The table below lists the calculated density, mean nearest-neighbour distance and density of states near the Fermi level of 11 crystals that contain tungsten, obtained with r2SCAN+D3(BJ) in VASP. Keep in mind that the mean atomic mass follows from the formula alone.

```
crystal    structure  density (g/cm³)  mean nearest-neighbour distance (Å)  mean atomic mass (u)  DOS within 0.2 eV of the Fermi level (states/eV per atom)
TiWTe2Se2       P3m1             7.49                                2.612                107.47                                                        0.2
NbWMoS6           Cm             5.73                                2.410                 62.78                                                        0.3
TaWSe2S2        P3m1             8.14                                2.478                 97.81                                                        0.4
HfWTeS3         P3m1             7.44                                2.527                 97.69                                                        0.4
TaWSeS3         P3m1             7.74                                2.456                 89.99                                                        0.4
TiWSe2S2       P-6m2             6.35                                2.481                 75.63                                                        0.4
ReWS4             Cm             7.73                                2.385                 83.05                                                        0.4
WP2           I4/mmm            10.13                                2.585                 81.93                                                        0.5
ReWTe2Se2       P3m1             9.41                                2.586                130.53                                                        0.6
TaWTe2Se2      P-6m2             9.10                                2.665                129.66                                                        0.6
NbWTe2Se2      P-6m2             8.09                                2.666                114.98                                                        0.7
```

Reading down the column, NbWTe2Se2 has the largest mean nearest-neighbour distance, 2.666 Å, and ReWS4 the smallest, 2.385 Å. Next, set mean atomic mass against mean nearest-neighbour distance. On the whole, the crystals with a higher mean atomic mass are those with a larger mean nearest-neighbour distance. TaWSe2S2 runs against this trend. Its mean atomic mass is higher than that of WP2 (97.81 u against 81.93 u), yet its mean nearest-neighbour distance is smaller (2.478 Å against 2.585 Å).